Work function and mean nearest-neighbour distance of films with (100) faces

The following table reports the work function and mean nearest-neighbour distance of 14 films with (100) faces. All values were computed at the r2SCAN level with the unnamed plane-wave code.

```json
[
  {"crystal": "In3Ru(100)", "crystal structure": "P4_2/mnm", "film": "17.5 Å", "work function (eV)": 4.05, "mean nearest-neighbour distance (Å)": 2.6673},
  {"crystal": "TaW2Si6(100)", "crystal structure": "C2/m", "film": "11.9 Å", "work function (eV)": 4.37, "mean nearest-neighbour distance (Å)": 2.5623},
  {"crystal": "AuSn4(100)", "crystal structure": "Ccce", "film": "9.8 Å", "work function (eV)": 4.29, "mean nearest-neighbour distance (Å)": 2.7794},
  {"crystal": "BaIrGe(100)", "crystal structure": "P4/nmm", "film": "10.5 Å", "work function (eV)": 2.50, "mean nearest-neighbour distance (Å)": 2.6735},
  {"crystal": "InAu3Sb2(100)", "crystal structure": "I4/mmm", "film": "7.9 Å", "work function (eV)": 4.70, "mean nearest-neighbour distance (Å)": 2.7613},
  {"crystal": "Ta2NbW5(100)", "crystal structure": "I4/mmm", "film": "11.3 Å", "work function (eV)": 4.78, "mean nearest-neighbour distance (Å)": 2.7323},
  {"crystal": "AuSn2(100)", "crystal structure": "Pbca", "film": "6.9 Å", "work function (eV)": 4.14, "mean nearest-neighbour distance (Å)": 2.7223},
  {"crystal": "La2Ni2Sn(100)", "crystal structure": "P4/mbm", "film": "7.5 Å", "work function (eV)": 2.47, "mean nearest-neighbour distance (Å)": 2.5784},
  {"crystal": "Co2NiSi6(100)", "crystal structure": "I4/mmm", "film": "5.6 Å", "work function (eV)": 4.98, "mean nearest-neighbour distance (Å)": 2.2810},
  {"crystal": "TiNbO4(100)", "crystal structure": "I-4m2", "film": "7.8 Å", "work function (eV)": 3.66, "mean nearest-neighbour distance (Å)": 1.8822},
  {"crystal": "FeAs2(100)", "crystal structure": "Pnnm", "film": "5.2 Å", "work function (eV)": 5.18, "mean nearest-neighbour distance (Å)": 2.3480},
  {"crystal": "ThRhSi3(100)", "crystal structure": "I4mm", "film": "8.5 Å", "work function (eV)": 3.86, "mean nearest-neighbour distance (Å)": 2.5046},
  {"crystal": "Nb2Ni(100)", "crystal structure": "I4/mcm", "film": "6.2 Å", "work function (eV)": 3.50, "mean nearest-neighbour distance (Å)": 2.5134},
  {"crystal": "Ti2N(100)", "crystal structure": "I4_1/amd", "film": "10.3 Å", "work function (eV)": 3.25, "mean nearest-neighbour distance (Å)": 2.0378}
]
```

Among the crystals considered, FeAs2(100) has the largest work function (5.18 eV) and La2Ni2Sn(100) the smallest (2.47 eV). In the present data, the work function gives no reliable indication of the mean nearest-neighbour distance.